Crystals of space group R-3m: calculated density of states near the Fermi level and density

The table lists the density of states near the Fermi level and density of 12 crystals of space group R-3m, calculated at the HSE06 level with the unnamed code. The mean atomic mass is not a computed quantity but follows directly from the chemical formula.

```
crystal   DOS within 0.2 eV of the Fermi level (states/eV per atom)  density (g/cm³)  mean atomic mass (u)
Sc3N2                                                         0.456             3.82                 32.58
Ti2AlC                                                        0.224             4.06                 33.68
Mg2InN                                                        0.169             4.31                 44.36
Sc2AsTe                                                       0.374             5.35                 73.11
Ti2GaC                                                        0.254             5.46                 44.37
ZrTiC2                                                        0.105             5.91                 40.78
V4C3O                                                         0.351             6.02                 31.98
Nb2GaC                                                        0.342             7.67                 66.89
CoPdO2                                                        0.077             8.07                 49.34
Nb2Co3Mo                                                      0.536             9.46                 76.43
Hf2GaC                                                        0.230            11.20                109.68
Hf3N2                                                         0.206            13.49                112.70
```

Of all entries, Nb2Co3Mo shows the highest density of states near the Fermi level, 0.536 states/eV per atom, whereas the density of states near the Fermi level of CoPdO2, 0.077 states/eV per atom, is the lowest. For the crystals listed, the density shows no evident dependence on the density of states near the Fermi level.